### Fluorine-doped crystals compared by maximum gap near the Fermi level and substitution energy

None of the values in this table are measured. The maximum gap near the Fermi level and substitution energy of these 15 fluorine-doped crystals come from PBE calculations carried out in Quantum ESPRESSO 7.5.

\begin{tabular}{lrrrr}
\hline
crystal & crystal structure & defect & max. gap near the Fermi level (eV) & substitution energy (eV) \\
\hline
MgO & I4/mmm & F-doped, −1.2\% biaxial strain in the (001) plane, cell of 32 atoms & 4.1 & 2.78 \\
SiO2 & C2 & F-doped, cell of 24 atoms & 3.4 & 2.72 \\
Li4SiO4 & P-1 & F-doped, cell of 36 atoms & 4.4 & 2.67 \\
MgAl2O4 & R3m & F-doped, cell of 28 atoms & 3.8 & 2.55 \\
Mg5ZnO6 & C2/m & F-doped, cell of 24 atoms & 2.8 & 1.69 \\
ZrO2 & Ccce & F-doped, −3.6\% biaxial strain in the (110) plane, cell of 24 atoms & 3.8 & 1.54 \\
Ga2O3 & C2/m & F-doped, cell of 30 atoms & 1.7 & 0.86 \\
In2PO5 & P-1 & F-doped, cell of 32 atoms & 1.6 & 0.86 \\
ZrHf2TiO8 & Pmm2 & F-doped, cell of 24 atoms & 3.5 & 0.66 \\
SrGePbO4 & P2\_12\_12\_1 & F-doped, cell of 28 atoms & 1.4 & 0.34 \\
BaTiO3 & Amm2 & F-doped, cell of 30 atoms & 2.1 & -0.33 \\
MgZn2CdO4 & P3m1 & F-doped, cell of 32 atoms & 0.3 & -0.37 \\
Mn3Cd2O8 & P6\_3mc & F-doped, cell of 26 atoms & 0.6 & -0.56 \\
NaNbO3 & R3c & F-doped, cell of 30 atoms & 2.0 & -0.65 \\
Ta2Pb2O7 & Fd-3m & F-doped, cell of 44 atoms & 2.4 & -0.77 \\
\hline
\end{tabular}

In most cases, going to a crystal with a larger maximum gap near the Fermi level also brings a higher substitution energy. The tendency does not hold everywhere. Take F-doped Ta2Pb2O7 and F-doped SrGePbO4: F-doped Ta2Pb2O7 has the larger maximum gap near the Fermi level, 2.4 eV against 1.4 eV, but its substitution energy of -0.77 eV is lower than the 0.34 eV of F-doped SrGePbO4. The substitution energy runs from -0.77 eV for F-doped Ta2Pb2O7 up to 2.78 eV for F-doped MgO.

For the defects, two conventions apply: they are neutral, and their energies are for exchange of atoms with the pure elements.